# Product of resistivity and mean free path, Drude plasma energy and density of crystals of space group Pm-3m

In the following table, 9 crystals of space group Pm-3m are compared by their product of resistivity and mean free path, Drude plasma energy and density. These values come from calculations with PBEsol in the unnamed code.

```
crystal  resistivity × mean free path (×10⁻¹⁶ Ω m²)  Drude plasma energy (eV)  density (g/cm³)
Ca3MgO                                         17.3                       3.6              2.2
Sc3AlN                                         19.0                       3.1              3.5
Ti3AlGe                                        18.2                       2.3              4.1
Ti3AlC                                         15.9                       3.1              4.3
Sc3CuO                                         16.4                       2.7              4.5
Sc3AgN                                         11.1                       2.3              5.1
Y3InO                                          15.5                       3.9              6.3
ZnNi3C                                         10.7                       3.6              8.2
ScRh3B                                         11.9                       3.8              9.0
```

The density ranges from 2.2 g/cm³ for Ca3MgO up to 9.0 g/cm³ for ScRh3B. Crystals with a larger product of resistivity and mean free path mostly have a lower density, although this is a tendency and not a strict rule. Sc3AlN departs from this tendency: its product of resistivity and mean free path is larger than that of Ca3MgO (19.0 ×10⁻¹⁶ Ω m² against 17.3 ×10⁻¹⁶ Ω m²), yet its density is higher (3.5 g/cm³ against 2.2 g/cm³). If the table is split, the 3 crystals that contain aluminium give a mean density of 4.0 g/cm³, and the remaining crystals give 5.9 g/cm³.